We start from 9 films with (001) faces. For each of them the table gives the minimum direct gap and ionisation energy, calculated at the TPSS level with VASP. Before the calculations, all structures were relaxed with a different method, PBEsol.

```
crystal,crystal structure,film,minimum direct gap (eV),ionisation energy (eV)
LuN(001),rock salt,7.0 Å,0.33,3.2
Sr2TiO4(001),I4/mmm,6.3 Å,2.17,4.0
BaSe(001),rock salt,16.4 Å,1.88,4.2
PbS(001),rock salt,14.8 Å,0.79,4.2
Si(001),C2/m,"20.4 Å, H-capped",0.88,4.7
BiS2(001),C2/m,22.0 Å,1.40,4.9
TiGeO4(001),P2_1/c,9.8 Å,2.17,6.8
TaInO4(001),P2/c,5.2 Å,3.02,6.9
Ti2SO3(001),–,"9 Å, S at the surface",2.28,7.3
```

Crystals with a higher ionisation energy mostly have a larger minimum direct gap as well, although this is a tendency rather than a strict rule. Si(001) and Sr2TiO4(001) go against this. The ionisation energy is higher for Si(001) (4.7 eV) than for Sr2TiO4(001) (4.0 eV), whereas the minimum direct gap of Si(001), 0.88 eV, is smaller than that of Sr2TiO4(001), 2.17 eV. If we take only the 4 crystals that contain oxygen, we find a mean minimum direct gap of 2.41 eV, compared with 1.06 eV for all others. The minimum direct gap ranges from 0.33 eV for LuN(001) to 3.02 eV for TaInO4(001).